Using VASP with r2SCAN, we obtained the band gap on the k-point mesh and net spin moment per atom of 8 crystals of space group C2/m, listed below. Before the calculations, the structures were relaxed using PBE+U. Gaps under 0.1 eV are given as zero.

| crystal | gap on the k-point mesh (eV) | net moment per atom (μB) |
|---|---|---|
| Sr6MnRu2O12 | 0.00 | 0.43 |
| Rb4MnNi2O6 | 0.15 | 0.39 |
| NiMoO4 | 2.40 | 0.33 |
| K2LiFe3F12 | 1.79 | 0.28 |
| Rb2NaCo3F12 | 1.16 | 0.22 |
| V3CrCdO10 | 0.80 | 0.20 |
| Sr4LaV5O15 | 0.00 | 0.16 |
| Sr2Ti4Fe2O13 | 1.31 | 0.00 |

For the 3 crystals that contain strontium, the band gap on the k-point mesh averages 0.44 eV. The other crystals average 1.26 eV. Across these crystals, the band gap on the k-point mesh gives little guide to the net spin moment per atom.